# Calculated mean nearest-neighbour distance and density of states near the Fermi level of films that contain cadmium

The table below holds the mean nearest-neighbour distance and density of states near the Fermi level of 11 films that contain cadmium. All values were calculated with PBE in CP2K.

| crystal | crystal structure | film | mean nearest-neighbour distance (Å) | DOS within 0.2 eV of the Fermi level (states/eV per atom) |
|---|---|---|---|---|
| Sc3Cd(0001) | P6_3/mmc | 7.8 Å | 3.134 | 2.03 |
| Zr10Zn3Cd2(100) | – | 8 Å, Cd at the surface | 2.962 | 1.13 |
| MgSc6Al3Cd2(110) | – | 7 Å, Cd at the surface | 2.959 | 1.08 |
| LiCdNi2P2(100) | – | 8 Å, Cd at the surface | 2.356 | 0.66 |
| NaTl3Cd2(110) | – | 8 Å, Cd at the surface | 3.288 | 0.61 |
| Zr2Cd3Ir3(111) | – | 9 Å, Cd at the surface | 2.693 | 0.54 |
| Li5Cd2(110) | – | 11 Å, Cd at the surface | 2.912 | 0.51 |
| Al4Cd(10-11) | R-3m | 10.0 Å | 2.777 | 0.44 |
| SrCdFeO4(001) | – | 12 Å, Cd at the surface | 2.081 | 0.21 |
| CdSe(001) | rock salt | 8.6 Å | 2.832 | 0.21 |
| Mn2CdO3(001) | – | 7 Å, Mn at the surface | 2.265 | 0.07 |

- As a tendency, crystals whose density of states near the Fermi level is higher also have a larger mean nearest-neighbour distance.
- An exception is LiCdNi2P2(100): its density of states near the Fermi level is higher than that of Li5Cd2(110) (0.66 states/eV per atom against 0.51 states/eV per atom), yet its mean nearest-neighbour distance is smaller (2.356 Å against 2.912 Å).
- Of the crystals listed, Sc3Cd(0001) has the highest density of states near the Fermi level, at 2.03 states/eV per atom, and Mn2CdO3(001) the lowest density of states near the Fermi level, at 0.07 states/eV per atom.